Results for crystals that contain palladium: bulk modulus, transverse speed of sound, density and volume per atom

This table gathers calculated values of the bulk modulus, transverse speed of sound, density and volume per atom for 18 crystals that contain palladium. All of them come from HSE06 calculations run in the unnamed plane-wave code.

<table>
<tr><th>crystal</th><th>bulk modulus (GPa)</th><th>transverse speed of sound (km/s)</th><th>density (g/cm³)</th><th>volume per atom (Å³)</th></tr>
<tr><td>SrPdGe3 (I4mm)</td><td>78</td><td>2.0</td><td>6.63</td><td>20.63</td></tr>
<tr><td>SrCuPdGe2 (I-4m2)</td><td>81</td><td>2.3</td><td>6.91</td><td>19.36</td></tr>
<tr><td>In2Pd (antifluorite)</td><td>86</td><td>1.8</td><td>8.51</td><td>21.87</td></tr>
<tr><td>PdPb (NiAs type)</td><td>91</td><td>1.4</td><td>11.90</td><td>21.88</td></tr>
<tr><td>In4CoPd (P4/mmm)</td><td>91</td><td>2.1</td><td>8.41</td><td>20.55</td></tr>
<tr><td>PdGe (Pnma)</td><td>138</td><td>2.3</td><td>9.29</td><td>16.00</td></tr>
<tr><td>GaPd (CsCl type)</td><td>144</td><td>1.8</td><td>9.95</td><td>14.70</td></tr>
<tr><td>InAuPd2 (P4/mmm)</td><td>147</td><td>2.1</td><td>13.09</td><td>16.64</td></tr>
<tr><td>CuPd2Sn (P4/mmm)</td><td>148</td><td>2.1</td><td>10.55</td><td>15.54</td></tr>
<tr><td>NiCuPdSn (Pmmm)</td><td>152</td><td>2.3</td><td>10.11</td><td>14.26</td></tr>
<tr><td>NiCuPd4Sn2 (Pmmm)</td><td>155</td><td>2.2</td><td>10.77</td><td>15.13</td></tr>
<tr><td>AlPd3 (I4/mcm)</td><td>167</td><td>2.4</td><td>9.87</td><td>14.57</td></tr>
<tr><td>NiPd2Sn (P4/mmm)</td><td>168</td><td>2.5</td><td>10.88</td><td>14.89</td></tr>
<tr><td>BaSrZrPdO6 (F-43m)</td><td>174</td><td>3.9</td><td>6.52</td><td>13.21</td></tr>
<tr><td>Sr2ZrPdO6 (Fm-3m)</td><td>178</td><td>4.1</td><td>6.06</td><td>12.86</td></tr>
<tr><td>TaPd (R-3m)</td><td>204</td><td>1.9</td><td>14.61</td><td>16.34</td></tr>
<tr><td>Ta3Pd (Pm-3n)</td><td>222</td><td>2.5</td><td>15.66</td><td>17.21</td></tr>
<tr><td>VPdPt (Pmmm)</td><td>248</td><td>2.7</td><td>13.86</td><td>14.08</td></tr>
</table>

The highest transverse speed of sound in this set belongs to Sr2ZrPdO6 (4.1 km/s), and the lowest transverse speed of sound belongs to PdPb (1.4 km/s). The two properties tend to move in opposite directions: where the volume per atom is larger, the transverse speed of sound is usually lower. One exception is SrCuPdGe2 compared with GaPd. Although the volume per atom of SrCuPdGe2 is larger, at 19.36 Å³ against 14.70 Å³, its transverse speed of sound of 2.3 km/s is higher than the 1.8 km/s of GaPd. Another case that does not follow the tendency involves Ta3Pd and NiCuPd4Sn2. The volume per atom of Ta3Pd is larger (17.21 Å³ against 15.13 Å³), but its transverse speed of sound of 2.5 km/s is higher than that of NiCuPd4Sn2, which is 2.2 km/s. A mean transverse speed of sound of 3.1 km/s is found for the 4 crystals that contain strontium, and one of 2.1 km/s for the remaining crystals.